### Crystals of three elements and their bulk modulus and minimum optical phonon frequency

Set out below are the bulk modulus and minimum optical phonon frequency of 19 crystals of three elements. Every value was calculated with SevenNet, using SevenNet-l3i5+D3(BJ).

| crystal | structure | bulk modulus (GPa) | min. optical phonon at Γ (cm⁻¹) |
|---|---|---|---|
| HfSiC2 | P3m1 | 167.11 | 139 |
| HfPtS4 | P2/m | 54.94 | 27 |
| GaInSe2 | Pm | 29.43 | 34 |
| SnSiO3 | Cm | 64.07 | 52 |
| Sb4Te3Se3 | C2/m | 34.17 | 42 |
| Ta3Nb3Br16 | Cm | 29.83 | 17 |
| MgZn5O6 | R3 | 133.34 | 95 |
| Na3SbTe4 | I-43m | 14.34 | 24 |
| LiBiCl4 | C2/m | 13.90 | 61 |
| Rb3W2Cl9 | P6_3/mmc | 14.98 | −28 |
| WSnS4 | P-6m2 | 57.66 | 28 |
| Al5AsP4 | R3m | 91.63 | 60 |
| ZrHf3O8 | C222 | 186.37 | 98 |
| HfGe5N8 | R-3m | 205.92 | 73 |
| Sn2Se3S | Cm | 29.84 | 55 |
| Sc4AlN5 | C2/m | 212.71 | 172 |
| Ti2SN2 | Cmc2_1 | 38.57 | 73 |
| PtSnS4 | P2/m | 42.96 | 81 |
| Hf3PtS8 | P2/m | 47.40 | 33 |

Of the crystals in the table, Sc4AlN5 has the highest minimum optical phonon frequency, at 172 cm⁻¹, and Rb3W2Cl9 the lowest, at −28 cm⁻¹. The minimum optical phonon frequency and the bulk modulus broadly rise together: where the one is higher, the other is usually higher as well. Compare LiBiCl4 with HfPtS4: the minimum optical phonon frequency is higher for LiBiCl4 (61 cm⁻¹, against 27 cm⁻¹), whereas the bulk modulus is lower (13.90 GPa, against 54.94 GPa). For the other crystals the mean minimum optical phonon frequency is 51 cm⁻¹, while for the 3 that contain nitrogen it is 106 cm⁻¹. Where a phonon frequency in the table is negative, it stands for an imaginary frequency. Such a frequency means that the crystal is not stable in the structure considered.